### Crystals of space group C2/m, calculated density and minimum optical phonon frequency

Below are density and minimum optical phonon frequency of 7 crystals of space group C2/m. All values were calculated with PBEsol in VASP 6.6.1.

```json
[
  {"crystal": "SnPb3", "density (g/cm³)": 10.52, "min. optical phonon at Γ (cm⁻¹)": 22.33},
  {"crystal": "Nb2Mo3", "density (g/cm³)": 9.77, "min. optical phonon at Γ (cm⁻¹)": 157.66},
  {"crystal": "Zr5C2N3", "density (g/cm³)": 7.11, "min. optical phonon at Γ (cm⁻¹)": 179.91},
  {"crystal": "Zr2HfTiO8", "density (g/cm³)": 6.18, "min. optical phonon at Γ (cm⁻¹)": 77.85},
  {"crystal": "YAl2InN4", "density (g/cm³)": 6.01, "min. optical phonon at Γ (cm⁻¹)": 143.97},
  {"crystal": "VInO4", "density (g/cm³)": 4.59, "min. optical phonon at Γ (cm⁻¹)": 37.89},
  {"crystal": "Si", "density (g/cm³)": 2.24, "min. optical phonon at Γ (cm⁻¹)": 66.63}
]
```

Density spans from 2.24 g/cm³ for Si to 10.52 g/cm³ for SnPb3. Density and minimum optical phonon frequency are not clearly related here.